Listed here are 15 crystals of space group I-4 with their minimum direct gap and effective electron mass. These are calculated values, obtained with GLLB-SC in GPAW, not measurements. Before these calculations, the structures had been relaxed with another method, PBE. The mean atomic mass listed here follows from the formula alone and is not an output of the calculations.

```json
[
  {"crystal": "Si9Pb", "minimum direct gap (eV)": 1.416, "mean atomic mass (u)": 46, "electron mass (mₑ)": 0.27},
  {"crystal": "HfSi5N8", "minimum direct gap (eV)": 5.424, "mean atomic mass (u)": 31, "electron mass (mₑ)": 0.40},
  {"crystal": "ZnGa2Se4", "minimum direct gap (eV)": 2.402, "mean atomic mass (u)": 74, "electron mass (mₑ)": 0.16},
  {"crystal": "InPS4", "minimum direct gap (eV)": 4.128, "mean atomic mass (u)": 46, "electron mass (mₑ)": 0.48},
  {"crystal": "MgZnCd2S4", "minimum direct gap (eV)": 3.320, "mean atomic mass (u)": 55, "electron mass (mₑ)": 0.23},
  {"crystal": "Li2ZnSnSe4", "minimum direct gap (eV)": 2.759, "mean atomic mass (u)": 64, "electron mass (mₑ)": 0.32},
  {"crystal": "Zn4TeSe2S", "minimum direct gap (eV)": 2.080, "mean atomic mass (u)": 72, "electron mass (mₑ)": 0.13},
  {"crystal": "MgZnCd2Te4", "minimum direct gap (eV)": 2.033, "mean atomic mass (u)": 103, "electron mass (mₑ)": 0.12},
  {"crystal": "SiC5N8", "minimum direct gap (eV)": 2.065, "mean atomic mass (u)": 14, "electron mass (mₑ)": 0.79},
  {"crystal": "Ga2CdSe4", "minimum direct gap (eV)": 2.375, "mean atomic mass (u)": 81, "electron mass (mₑ)": 0.16},
  {"crystal": "MgZnCd2Se4", "minimum direct gap (eV)": 2.281, "mean atomic mass (u)": 79, "electron mass (mₑ)": 0.15},
  {"crystal": "Zr2SiGeO8", "minimum direct gap (eV)": 7.065, "mean atomic mass (u)": 34, "electron mass (mₑ)": 1.53},
  {"crystal": "Ga2CdTe4", "minimum direct gap (eV)": 1.756, "mean atomic mass (u)": 109, "electron mass (mₑ)": 0.13},
  {"crystal": "ZrSi5N8", "minimum direct gap (eV)": 5.336, "mean atomic mass (u)": 25, "electron mass (mₑ)": 0.40},
  {"crystal": "GaPSe4", "minimum direct gap (eV)": 3.127, "mean atomic mass (u)": 69, "electron mass (mₑ)": 0.80}
]
```

- The largest effective electron mass in the table belongs to Zr2SiGeO8 (1.53 mₑ). The smallest effective electron mass belongs to MgZnCd2Te4 (0.12 mₑ).
- The mean atomic mass and the effective electron mass tend to run in opposite directions here. Where the mean atomic mass is higher, the effective electron mass is mostly smaller.
- GaPSe4 and Si9Pb show an exception. The mean atomic mass is higher for GaPSe4 (69 u, against 46 u for Si9Pb), yet the effective electron mass of GaPSe4 is larger: 0.80 mₑ against 0.27 mₑ.
- For the 5 crystals that contain silicon, the mean effective electron mass comes to 0.68 mₑ. The remaining crystals give a mean of 0.27 mₑ.